Point defects in crystals that contain carbon: calculated maximum gap near the Fermi level, change in volume per atom and distance to the site's neighbours

Each of the 9 point defects in crystals that contain carbon in the table was calculated with r2SCAN in the unnamed code, and the columns give the resulting maximum gap near the Fermi level, change in volume per atom and distance to the site's neighbours.

| crystal | crystal structure | defect | max. gap near the Fermi level (eV) | change in volume (%) | mean distance to neighbours (Å) |
|---|---|---|---|---|---|
| SiC2 | P3m1 | 2.78% Ga | 0.30 | 2.847 | 1.83 |
| MgCN2 | P6_3/mmc | 12.5% B | 3.85 | 0.301 | 1.32 |
| AgBC4N4 | P-43m | P-doped, cell of 40 atoms | 3.82 | 0.687 | 1.54 |
| LiH3C3N3ClO3 | R3m | Br-doped, cell of 56 atoms | 5.08 | 1.702 | 2.17 |
| SiC | R3m | 14.3% Bi | 0.50 | 17.023 | 2.43 |
| CaCO3 | R-3c | Cl-doped, cell of 40 atoms | 2.46 | 4.260 | 2.41 |
| ZnCN2 | I-42d | Cd-doped, cell of 48 atoms | 3.66 | 2.011 | 2.21 |
| CsCuC2 | P4_2/mmc | N-doped, cell of 32 atoms | 1.58 | −1.043 | 1.19 |
| Al2CS | R3m | N-doped, cell of 64 atoms | 1.25 | −0.794 | 1.99 |

- The distance to the site's neighbours ranges from 1.19 Å for N-doped CsCuC2 to 2.43 Å for SiC with 14.3% Bi.
- Most crystals with a larger change in volume per atom also show a larger distance to the site's neighbours, although the pattern is not strict.
- The tendency does not hold for SiC2 with 2.78% Ga and Br-doped LiH3C3N3ClO3. With 2.847 % against 1.702 %, SiC2 with 2.78% Ga leads in change in volume per atom, while its distance to the site's neighbours of 1.83 Å is smaller than the 2.17 Å of Br-doped LiH3C3N3ClO3.